### Results for point defects in crystals that contain cadmium: distance to the site's neighbours, change in volume per atom and maximum gap near the Fermi level

Listed below are 11 point defects in crystals that contain cadmium with their distance to the site's neighbours, change in volume per atom and maximum gap near the Fermi level. All values were calculated with r2SCAN, using the unnamed code.

```
crystal      crystal structure                      defect  mean distance to neighbours (Å)  change in volume (%)  max. gap near the Fermi level (eV)
CdSiP2                   I-42d                       25% B                            2.017                 −5.15                                1.40
MgCdSeS                   Pmm2   N-doped, cell of 32 atoms                            2.099                 −3.11                                2.00
CdSe                  wurtzite                    6.25% Zn                            2.480                 −1.47                                1.13
Li2CdGeSe4               I-42m  Zn-doped, cell of 40 atoms                            2.492                 −1.24                                1.85
Cd5Hg2Te6Se               Imm2  Sb-doped, cell of 28 atoms                            2.760                 −0.27                                0.34
Zn7CdS8                   P3m1                     4.17% P                            2.313                  0.04                                2.08
CdSbS2Br                  C2/m  Al-doped, cell of 30 atoms                            2.508                  0.09                                1.74
ZnCdHgS3                    Cm  As-doped, cell of 36 atoms                            2.560                  0.54                                0.85
Ga4CdSb4Se                 R3m  Te-doped, cell of 30 atoms                            2.765                  1.48                                0.35
MgCd2Se3                Cmc2_1  In-doped, cell of 24 atoms                            2.718                  2.36                                1.31
CdHClO                  P6_3mc   F-doped, cell of 32 atoms                            0.998                  3.19                                2.79
```

The smallest maximum gap near the Fermi level is that of Sb-doped Cd5Hg2Te6Se, 0.34 eV. The largest is that of F-doped CdHClO, 2.79 eV. Crystals with a larger maximum gap near the Fermi level mostly have a smaller distance to the site's neighbours. One exception: Zn-doped Li2CdGeSe4 has a larger maximum gap near the Fermi level than CdSiP2 with 25% B, 1.85 eV against 1.40 eV, but a larger distance to the site's neighbours, 2.492 Å against 2.017 Å. The same holds for Al-doped CdSbS2Br compared with CdSe with 6.25% Zn. The maximum gap near the Fermi level of Al-doped CdSbS2Br, 1.74 eV, is larger than the 1.13 eV of CdSe with 6.25% Zn, yet its distance to the site's neighbours, 2.508 Å, is larger than 2.480 Å.